Table of density of states near the Fermi level and lattice parameter a for crystals of space group R-3m that contain tellurium

For 6 crystals of space group R-3m that contain tellurium, the table gives the density of states near the Fermi level and lattice parameter a as calculated with PBEsol in SIESTA.

| crystal | DOS within 0.2 eV of the Fermi level (states/eV per atom) | a (Å) |
|---|---|---|
| Sc2GeTe | 0.19 | 3.9653 |
| Zn2TeSe | 0.28 | 3.8541 |
| Cd2TeSe | 0.29 | 4.0986 |
| CuSbTe2 | 0.32 | 4.1710 |
| ZnCdTe2 | 0.44 | 4.1376 |
| Ag4Te3 | 0.59 | 4.2463 |

Ag4Te3 shows the highest density of states near the Fermi level in the table, at 0.59 states/eV per atom, while Sc2GeTe has the lowest, at 0.19 states/eV per atom. In most cases, a larger lattice parameter a goes together with a higher density of states near the Fermi level. Compare Sc2GeTe with Zn2TeSe: Sc2GeTe has the larger lattice parameter a, 3.9653 Å against 3.8541 Å, while its density of states near the Fermi level of 0.19 states/eV per atom is lower than the 0.28 states/eV per atom of Zn2TeSe.